### Table of maximum zone-centre phonon frequency without LO shift, Debye temperature, mean nearest-neighbour distance and longitudinal speed of sound for crystals of space group Pmmm that contain platinum

Below are the maximum zone-centre phonon frequency without LO shift, Debye temperature, mean nearest-neighbour distance and longitudinal speed of sound of 7 crystals of space group Pmmm that contain platinum. They were calculated with PET-OMat-S. The program was UPET.

\begin{tabular}{lrrrr}
\hline
crystal & max. phonon at Γ, no LO shift (cm⁻¹) & elastic Debye temperature (K) & mean nearest-neighbour distance (Å) & longitudinal speed of sound (km/s) \\
\hline
Fe3Ni4Pt & 279 & 407.46 & 2.521 & 5.2 \\
Fe3CoNi5Pt3 & 272 & 421.91 & 2.529 & 5.0 \\
NiPdPtRu & 216 & 351.85 & 2.696 & 5.0 \\
MnCoPdPt & 227 & 361.87 & 2.685 & 4.5 \\
Mn2Zn4FePt & 241 & 333.20 & 2.657 & 4.5 \\
MnFe3Ni2Pt2 & 259 & 355.76 & 2.581 & 4.4 \\
FePdPt2 & 215 & 319.96 & 2.667 & 3.5 \\
\hline
\end{tabular}

The mean nearest-neighbour distance ranges from 2.521 Å for Fe3Ni4Pt to 2.696 Å for NiPdPtRu. In most cases, the crystal with the higher maximum zone-centre phonon frequency without LO shift has the smaller mean nearest-neighbour distance. NiPdPtRu and FePdPt2 go against this tendency. The maximum zone-centre phonon frequency without LO shift of NiPdPtRu is higher, at 216 cm⁻¹ against 215 cm⁻¹. Yet its mean nearest-neighbour distance is larger, at 2.696 Å against 2.667 Å.